**Table of Fermi velocity and formation energy for crystals of four elements**

The following table holds calculated values of the Fermi velocity and formation energy for 7 crystals of four elements. The calculations were done with revTPSS in VASP. No calculation was needed for the mean atomic mass, since it follows from the formula. These results say nothing about whether each crystal can be made, and some of the crystals exist only on paper.

| crystal | mean Fermi velocity (×10⁵ m/s) | mean atomic mass (u) | formation energy (eV/atom) |
|---|---|---|---|
| HfVSiC (R3m) | 3.287 | 67 | -0.59 |
| TiNbCN (R3m) | 6.376 | 42 | -1.20 |
| HfTiCN (R3m) | 6.750 | 63 | -1.47 |
| HfTaSiC (R3m) | 4.665 | 100 | -0.65 |
| HfMoSiC (R3m) | 3.683 | 79 | -0.48 |
| TiVCN (R3m) | 4.351 | 31 | -1.14 |
| HfTiCN (P3m1) | 4.091 | 63 | -1.25 |

A tendency can be seen for the formation energy to be lower where the Fermi velocity is higher. This does not hold for HfTaSiC and HfTiCN (P3m1). The Fermi velocity of HfTaSiC is higher (4.665 ×10⁵ m/s against 4.091 ×10⁵ m/s), but its formation energy is higher, at -0.65 eV/atom against -1.25 eV/atom. A mean formation energy of -1.26 eV/atom is found for the 4 crystals that contain titanium, compared with -0.57 eV/atom for the rest. The highest formation energy in the table is found for HfMoSiC (-0.48 eV/atom), and the lowest for HfTiCN (R3m) (-1.47 eV/atom).